Calculated minimum direct gaps of crystals that contain gallium

Using VASP at the HSE06 level, we obtained the minimum direct gaps of 14 crystals that contain gallium, as listed below. Prior to these calculations, all structures were relaxed with LDA. Mean atomic masses were taken from the formulas and are not results of the calculations.

```
crystal      structure  minimum direct gap (eV)  mean atomic mass (u)
YScGaN3           P3m1                     2.93                 40.93
GaAlAs2            R3m                     1.88                 61.64
GaAlSb2           P3m1                     0.97                 85.06
Ga3As2P          I-4m2                     2.05                 65.00
AlGa4As5           R3m                     1.76                 68.05
Al2Ga2InP5        Imm2                     2.25                 46.31
ScGaN2              Cm                     3.28                 35.67
Ba2GaInO4F2     I4/mmm                     3.31                 56.12
GaInN2            P3m1                     1.56                 53.14
La2GaInO6          R-3                     5.39                 55.84
Ga3SbP2           P3m1                     0.62                 65.48
Ga2S3             Imm2                     2.74                 47.13
GaAl3N4          P-43m                     4.68                 25.84
Ga5InN6          P-3m1                     2.15                 45.62
```

With few exceptions, the mean atomic mass is lower where the minimum direct gap is larger. One departure from this trend involves Ba2GaInO4F2 and Ga5InN6: although the minimum direct gap of Ba2GaInO4F2 is larger (3.31 eV versus 2.15 eV), its mean atomic mass, 56.12 u, is higher than that of Ga5InN6, 45.62 u. For the 3 entries that contain phosphorus, the mean minimum direct gap is 1.64 eV, against 2.79 eV for the others.